Calculated minimum optical phonon frequency and mean nearest-neighbour distance of crystals that contain iodine

We calculate the minimum optical phonon frequency and mean nearest-neighbour distance of 13 crystals that contain iodine with PBE in VASP, and the table below gives the results.

| crystal | structure | min. optical phonon at Γ (cm⁻¹) | mean nearest-neighbour distance (Å) |
|---|---|---|---|
| Cs6IBrO2 | P4/mmm | -62.7 | 3.2025 |
| Pb2SbI | P4/mmm | -49.8 | 3.2639 |
| Cs2AgSbI6 | P4/mmm | -46.3 | 3.2247 |
| Cs2PdI6 | I4/mmm | -30.8 | 3.0176 |
| PbIBr | P4/nmm | -25.3 | 3.3161 |
| Cs6I4O | R-3c | 14.8 | 3.3061 |
| NaLaAsI | P4/mmm | 21.4 | 3.0831 |
| CsTlI2 | P-3m1 | 24.5 | 3.6854 |
| CuAgHgI4 | P222 | 26.2 | 2.7034 |
| CuAg2TeS3I | Cm | 26.5 | 2.4446 |
| RbIO4 | I4_1/a | 48.7 | 1.9999 |
| Pd8PI | P-4 | 53.4 | 2.4088 |
| KIO4 | I4_1/a | 60.5 | 1.9781 |

The mean nearest-neighbour distance ranges from 1.9781 Å for KIO4 to 3.6854 Å for CsTlI2. As a tendency, the table pairs a higher minimum optical phonon frequency with a smaller mean nearest-neighbour distance. CsTlI2 and Cs6IBrO2 go against this tendency: CsTlI2 has the higher minimum optical phonon frequency (24.5 cm⁻¹ against -62.7 cm⁻¹), yet its mean nearest-neighbour distance is larger, 3.6854 Å against 3.2025 Å.

Where the phonon table shows a negative frequency, we read it as an imaginary one. It indicates that the structure, in this form, is not stable.